For 8 films with (100) faces that contain oxygen, the mean nearest-neighbour distance and surface energy given in the table were obtained from SevenNet-0 calculations performed with SevenNet 0.13.0.

| crystal | crystal structure | film | mean nearest-neighbour distance (Å) | surface energy (J/m²) |
|---|---|---|---|---|
| Ba2IrO4(100) | I4/mmm | 4.0 Å | 2.188 | 0.499 |
| CaCu2O3(100) | Pmmn | 8.1 Å | 1.931 | 0.543 |
| GeO2(100) | rutile | 9.0 Å | 1.873 | 0.782 |
| SrCu2O3(100) | Pmmn | 4.0 Å | 1.981 | 0.801 |
| ScTaO4(100) | I-4m2 | 5.9 Å | 1.941 | 0.836 |
| HfO2(100) | P4_2/nmc | 3.5 Å | 2.009 | 0.890 |
| ZrTiO4(100) | C2/m | 15.2 Å | 1.984 | 1.036 |
| LaAlO3(100) | I4/mcm | 8.1 Å | 1.972 | 1.178 |

No systematic connection between the surface energy and the mean nearest-neighbour distance is apparent in these data. The surface energy is highest for LaAlO3(100) (1.178 J/m²) and lowest for Ba2IrO4(100) (0.499 J/m²).